This table covers 8 crystals that contain molybdenum. For each crystal it gives density, density of states near the Fermi level, net spin moment per atom and volume per atom. The values come from rev-vdW-DF2 calculations run in VASP.

```
crystal            density (g/cm³)  DOS within 0.2 eV of the Fermi level (states/eV per atom)  net moment per atom (μB)  volume per atom (Å³)
VMoTe3Se (P3m1)              7.039                                                        0.3                      0.14                  23.9
VMoTe2Se2 (P3m1)             6.850                                                        0.3                      0.13                  22.6
VMoTe2Se2 (P-6m2)            6.838                                                        0.3                      0.16                  22.7
Mo2GeSnTe6 (R3)              6.580                                                        0.5                      0.41                  29.0
MoO2 (rutile)                6.185                                                        0.5                      0.63                  11.5
VMoSe3S (P3m1)               5.881                                                        0.3                      0.14                  19.6
MoO2 (I4_1/amd)              5.474                                                        0.6                      0.61                  12.9
MoSiSnO6 (R3)                5.468                                                        0.4                      0.22                  11.4
```

- The largest net spin moment per atom in the table is that of MoO2 (rutile), 0.63 μB. The smallest is that of VMoTe2Se2 (P3m1), 0.13 μB.
- The net spin moment per atom and the density of states near the Fermi level mostly rise together. Where the net spin moment per atom is larger, the density of states near the Fermi level is usually higher too.
- MoO2 (rutile) and MoO2 (I4_1/amd) are an example of an exception. Although the net spin moment per atom of MoO2 (rutile) is larger, at 0.63 μB against 0.61 μB, its density of states near the Fermi level is lower, at 0.5 states/eV per atom against 0.6 states/eV per atom.
- Averaged over the 4 crystals that contain selenium, the net spin moment per atom is 0.14 μB. Averaged over the others, it is 0.47 μB.